Listed below are 9 hydrogen interstitials with their defect formation energy, maximum gap near the Fermi level and maximum atomic spin moment. All values were computed with PBEsol using the unnamed plane-wave code.

```
crystal     crystal structure                                                                     defect  defect formation energy (eV)  max. gap near the Fermi level (eV)  max. spin moment of an atom (μB)
CsRb3H4                 Pm-3m                                           H interstitial, cell of 33 atoms                          0.98                                 1.5                             0.018
GeSiC2                   P3m1                                           H interstitial, cell of 37 atoms                          3.05                                 1.8                             0.055
InCl                     Cmcm                                           H interstitial, cell of 25 atoms                          1.38                                 0.5                             0.126
AlInCu2O4                C2/m  H interstitial, −0.5% biaxial strain in the (001) plane, cell of 33 atoms                          0.68                                 0.5                             0.181
LiHS                     Ama2                                           H interstitial, cell of 49 atoms                          1.90                                 3.2                             0.291
ThRbCuS3                 Cmcm                                           H interstitial, cell of 37 atoms                          1.70                                 1.1                             0.328
CaMo2PbO8                 I-4                                           H interstitial, cell of 25 atoms                          0.98                                 2.0                             0.366
AlN                  wurtzite                                           H interstitial, cell of 49 atoms                          2.67                                 2.2                             0.416
Na2Cu2TeO6               C2/m                                           H interstitial, cell of 34 atoms                         −0.34                                 0.3                             0.541
```

At the two ends of the range in maximum gap near the Fermi level stand the H interstitial in LiHS, with 3.2 eV, and the H interstitial in Na2Cu2TeO6, with 0.3 eV. The maximum gap near the Fermi level and the defect formation energy broadly increase together across the table. The trend does not hold for the H interstitial in CaMo2PbO8 against the H interstitial in ThRbCuS3. Although the H interstitial in CaMo2PbO8 has a larger maximum gap near the Fermi level, 2.0 eV compared with 1.1 eV, its defect formation energy of 0.98 eV is lower than the 1.70 eV of the H interstitial in ThRbCuS3. Another case concerns the H interstitial in LiHS and the H interstitial in GeSiC2. The maximum gap near the Fermi level is larger for the H interstitial in LiHS (3.2 eV versus 1.8 eV), and yet the defect formation energy of the H interstitial in LiHS (1.90 eV) is lower than that of the H interstitial in GeSiC2 (3.05 eV). For the 3 entries that contain copper, the mean maximum gap near the Fermi level comes to 0.6 eV. For the rest it is 1.9 eV.

The defects are neutral. Their energies refer to atoms exchanged with the pure elements.